Table of formation energy, band gap and volume per atom for crystals that contain zinc

Below are calculated formation energy, band gap and volume per atom for 9 crystals that contain zinc. Method: PBE, program: VASP 6.6.1. Mean atomic mass is listed for reference. It follows from the formula.

| crystal | structure | mean atomic mass (u) | formation energy (eV/atom) | band gap (eV) | volume per atom (Å³) |
|---|---|---|---|---|---|
| ZnCuRh4O8 | F-43m | 47.8 | -0.825 | 0.0 | 11.4 |
| Ti4ZnGaC2 | P-6m2 | 43.8 | -0.688 | 0.0 | 13.9 |
| ZnCo4CuS8 | F-43m | 44.4 | -0.460 | 0.0 | 15.6 |
| Li3Ti2Zn3 | P4mm | 39.1 | 0.083 | 0.0 | 16.1 |
| Mg2ZnGe | Cmcm | 46.7 | -0.087 | 0.0 | 19.2 |
| Zn6InBi | R-3m | 89.5 | 0.119 | 0.0 | 20.1 |
| Mg2Zn2TeS3 | Pmm2 | 50.4 | -0.950 | 1.1 | 23.9 |
| ZnPb2Te3 | P-3m1 | 143.8 | -0.294 | 0.0 | 31.4 |
| Zn2CdTe3 | Imm2 | 104.3 | -0.457 | 0.8 | 31.7 |

- Volume per atom and mean atomic mass tend to move together here. The crystals with a larger volume per atom mostly show a higher mean atomic mass.
- This does not hold for Li3Ti2Zn3 and ZnCuRh4O8, though: the volume per atom of Li3Ti2Zn3 is larger (16.1 Å³ compared with 11.4 Å³), yet its mean atomic mass is lower than that of ZnCuRh4O8 (39.1 u compared with 47.8 u).
- Splitting the table: 3 crystals contain tellurium, and their mean volume per atom is 29.0 Å³, against 16.1 Å³ for the remaining ones.
- The largest volume per atom belongs to Zn2CdTe3 (31.7 Å³), the smallest to ZnCuRh4O8 (11.4 Å³).